Below are the maximum atomic spin moment and band gap of 8 single layers. The values are results of HSE03 calculations carried out with VASP. The calculations used crystal structures relaxed with PBEsol.

```
crystal,max. spin moment of an atom (μB),band gap (eV)
MgNiBr3Cl,1.6,3.20
NiSnBr4,1.6,1.83
Mn2AsPS6,2.2,1.04
CoCl2,2.6,3.56
CrSnTe3,3.4,0.71
Mn2AsPSe6,4.2,0.00
MnPbI2Cl2,4.5,3.45
Mn2AsPO6,4.6,3.02
```

No clear relation between the maximum atomic spin moment and the band gap can be seen in this table. The 4 crystals that contain manganese have a mean maximum atomic spin moment of 3.9 μB. For the others, the mean is 2.3 μB.